**Crystals that contain selenium and their density and mean nearest-neighbour distance**

The density and mean nearest-neighbour distance shown here for 15 crystals that contain selenium were not measured but calculated, with PET-OMat-S+D3(BJ) as implemented in UPET. The mean atomic mass given in the table was not a result of the calculations but followed directly from the chemical formula.

| crystal | density (g/cm³) | mean atomic mass (u) | mean nearest-neighbour distance (Å) |
|---|---|---|---|
| BeCdSeS (R3m) | 4.7 | 58 | 2.2258 |
| CuSbP2Se6 (P-31c) | 5.1 | 72 | 2.3263 |
| Na2Si2Se5 (Cmcm) | 3.6 | 55 | 2.4162 |
| Ga5InSe4S2 (Cm) | 4.8 | 70 | 2.4255 |
| Al5GaIn6Se6S6 (P31m) | 4.3 | 65 | 2.4914 |
| W3MoTe2Se4S2 (Pm) | 8.7 | 107 | 2.5033 |
| Ga2TeSe (P-3m1) | 5.3 | 87 | 2.5156 |
| Ga4Te3Se (Pm) | 5.4 | 93 | 2.5372 |
| Al7GaTe4Se4 (R3m) | 4.1 | 68 | 2.5394 |
| WMoTe2Se2 (Imm2) | 8.6 | 115 | 2.5928 |
| ZrSnSe2S2 (P2/m) | 5.0 | 72 | 2.6219 |
| ZrSe2 (Pca2_1) | 6.1 | 83 | 2.6448 |
| Bi4SeS5 (P2_1/m) | 7.2 | 108 | 2.7068 |
| HgPb3SeS3 (Pm) | 6.6 | 125 | 2.7302 |
| Sb4Te4SeS (C2/m) | 6.2 | 111 | 2.9494 |

In most cases, a higher mean atomic mass was accompanied by a higher density. This did not hold for HgPb3SeS3 and W3MoTe2Se4S2. The mean atomic mass of HgPb3SeS3, 125 u, exceeded that of W3MoTe2Se4S2, 107 u, but the density of HgPb3SeS3 was lower, at 6.6 g/cm³ against 8.7 g/cm³. The density difference between HgPb3SeS3 and W3MoTe2Se4S2 arose from the space per atom: the atoms of HgPb3SeS3 occupied 31.4 Å³ and those of W3MoTe2Se4S2 20.5 Å³, which more than offset the greater mean atomic mass of HgPb3SeS3. Another exception involved Al7GaTe4Se4 and BeCdSeS. Although Al7GaTe4Se4 had the higher mean atomic mass, at 68 u against 58 u for BeCdSeS, its density of 4.1 g/cm³ was lower than the 4.7 g/cm³ found for BeCdSeS. Al7GaTe4Se4 was less dense than BeCdSeS even though its atoms were heavier. The explanation was the volume per atom, which was 27.4 Å³ for Al7GaTe4Se4 compared with 20.7 Å³ for BeCdSeS. The density was highest for W3MoTe2Se4S2, at 8.7 g/cm³, and lowest for Na2Si2Se5, at 3.6 g/cm³. For the rest of the table the mean density was 6.2 g/cm³, whereas for the 5 crystals that contain gallium it was 4.8 g/cm³.